The effective electron mass and band gap of crystals of four elements, as calculated

For 11 crystals of four elements, the effective electron mass and band gap were calculated with GLLB-SC, using GPAW 26.7.0, and are collected in the following table. Structural relaxation had been carried out beforehand with r2SCAN. The mean atomic mass is listed for reference. It follows from the formula and is not a result of the calculations.

| crystal | electron mass (mₑ) | mean atomic mass (u) | band gap (eV) |
|---|---|---|---|
| Zn3Cd3TeS5 (P3m1) | 0.16 | 68.4 | 0.8 |
| Cs2NaYCl6 (Fm-3m) | 1.39 | 59.0 | 8.7 |
| Cs2AgBiCl6 (Fm-3m) | 0.38 | 79.5 | 3.3 |
| RbScHf2O6 (Amm2) | 1.76 | 58.3 | 6.4 |
| Mg8TeSe3S4 (P3m1) | 0.29 | 42.9 | 3.1 |
| TlPbI2Br (Pmmm) | 0.64 | 149.1 | 2.5 |
| Mg2Pb2Te3Se (Fmm2) | 0.45 | 115.6 | 1.7 |
| Mg4Cd4Te5Se3 (Pm) | 0.18 | 88.9 | 2.3 |
| Mg3Hg3SeS5 (P3m1) | 0.14 | 76.2 | 0.9 |
| ZnSiAsP (Cc) | 0.37 | 49.8 | 2.0 |
| Sn4Pb2Se5S (Cm) | 0.20 | 109.7 | 0.4 |

The band gap is largest for Cs2NaYCl6 (8.7 eV) and smallest for Sn4Pb2Se5S (0.4 eV). A tendency can be seen for the effective electron mass to be larger where the band gap is larger. Against this tendency, Mg8TeSe3S4 has a larger band gap than Mg2Pb2Te3Se (3.1 eV against 1.7 eV) and still a smaller effective electron mass (0.29 mₑ against 0.45 mₑ). Averaged over the 4 crystals that contain sulfur, the band gap comes to 1.3 eV. The other crystals give a mean of 3.8 eV.